## Results for crystals that contain indium: density of states near the Fermi level, degree of spin polarisation near the Fermi level and maximum atomic spin moment

For 7 crystals that contain indium, we calculated density of states near the Fermi level, degree of spin polarisation near the Fermi level and maximum atomic spin moment with WC as implemented in GPAW, and the results are collected below. The structures used here had already been relaxed with PBEsol. The mean atomic mass simply comes from the formula and is not an output of the calculations.

| crystal | structure | DOS within 0.2 eV of the Fermi level (states/eV per atom) | mean atomic mass (u) | degree of spin polarisation (%) | max. spin moment of an atom (μB) |
|---|---|---|---|---|---|
| LaInNi2O6 | R3 | 0.377 | 47 | 16 | 0.4 |
| Ti3InO6 | R3 | 0.555 | 35 | 41 | 0.7 |
| Mn6InSnC2 | P4/mmm | 0.768 | 59 | 41 | 1.2 |
| InCoNi2Bi | P3m1 | 1.305 | 100 | 64 | 1.4 |
| Mn3In2Re3C2 | P4mm | 0.961 | 98 | 2 | 2.1 |
| Mn3In2Re3C2 | P-4m2 | 0.793 | 98 | 14 | 2.2 |
| Mn3In2Re3C2 | Pmmm | 0.831 | 98 | 0 | 2.5 |

Looking at the maximum atomic spin moment, Mn3In2Re3C2 (Pmmm) sits at the top with 2.5 μB, while LaInNi2O6 is at the bottom with 0.4 μB. If you compare crystals two at a time, the one with the higher mean atomic mass mostly also has the larger maximum atomic spin moment.

Look at InCoNi2Bi and Mn3In2Re3C2 (P-4m2) to see that the rule is not strict: InCoNi2Bi has a higher mean atomic mass (100 u against 98 u), but a smaller maximum atomic spin moment (1.4 μB against 2.2 μB). If we split the table, the 3 crystals that contain rhenium average 2.3 μB in maximum atomic spin moment, the remaining ones 0.9 μB.